**Computed values of density and volume per atom for crystals of two elements**

Calculations with r2SCAN+D4 in the unnamed plane-wave code were carried out for 10 crystals of two elements, and the resulting density and volume per atom are tabulated below. The mean atomic mass is not a result of the calculations but follows directly from the chemical formula.

| crystal | density (g/cm³) | volume per atom (Å³) | mean atomic mass (u) |
|---|---|---|---|
| MgO (WC type) | 3.5 | 9.58 | 20.2 |
| KF (rock salt) | 2.6 | 18.67 | 29.0 |
| ZrB2 (P6/mmm) | 6.1 | 10.20 | 37.6 |
| TcN2 (fluorite) | 7.4 | 9.36 | 41.7 |
| ZrCl4 (P2/c) | 2.7 | 28.27 | 46.6 |
| Li3Pb (Fm-3m) | 5.2 | 18.34 | 57.0 |
| La2O3 (P-3m1) | 6.6 | 16.30 | 65.2 |
| WS2 (P6_3/mmc) | 7.5 | 18.24 | 82.7 |
| In3As (Cu3Au type) | 7.2 | 24.26 | 104.8 |
| PbS (WC type) | 7.5 | 26.57 | 119.6 |

If the crystals are compared pairwise, the one with the higher mean atomic mass mostly also has the higher density. The trend does not hold for ZrCl4 and ZrB2: although ZrCl4 has the higher mean atomic mass of the two (46.6 u against 37.6 u), its density of 2.7 g/cm³ is lower than the 6.1 g/cm³ of ZrB2. That ZrCl4 is less dense than ZrB2 follows from the volumes per atom, 28.27 Å³ and 10.20 Å³. The larger volume of ZrCl4 outweighs the effect of its heavier atoms. A further exception is given by Li3Pb and TcN2: Li3Pb has the higher mean atomic mass (57.0 u against 41.7 u), yet its density of 5.2 g/cm³ is lower than the 7.4 g/cm³ found for TcN2. For Li3Pb, the volume per atom is 18.34 Å³, whereas for TcN2 it is 9.36 Å³. This difference is large enough that Li3Pb is the less dense crystal, even though its atoms are heavier on average.